Minimum direct gap and electron affinity of films that contain cadmium

Using GPAW 26.7.0 with PBEsol, we computed the minimum direct gap and electron affinity of 8 films that contain cadmium. The table gives the values.

```
crystal	crystal structure	film	minimum direct gap (eV)	electron affinity (eV)
CdSnP2(11-20)	R3m	4.2 Å	1.438	4.2
CdTe(10-10)	wurtzite	7.9 Å	1.398	3.9
Cd2HgTe2Se(11-20)	P3m1	6.7 Å	1.221	4.0
TaVCdO6(010)	Cm	7.4 Å	2.408	4.4
SrCd2Sb2(11-20)	P-3m1	4.7 Å	1.391	3.1
MgCdTe2(11-20)	P3m1	9.1 Å	2.063	3.6
CdSiP2(11-20)	R3m	7.8 Å	0.704	4.7
Cd2Hg3Te4Se(100)	Imm2	6.8 Å	1.004	4.1
```

Sorting the crystals by electron affinity did not bring the minimum direct gap into any clear order. The largest electron affinity in the table was found for CdSiP2(11-20), at 4.7 eV. The smallest electron affinity was that of SrCd2Sb2(11-20), at 3.1 eV.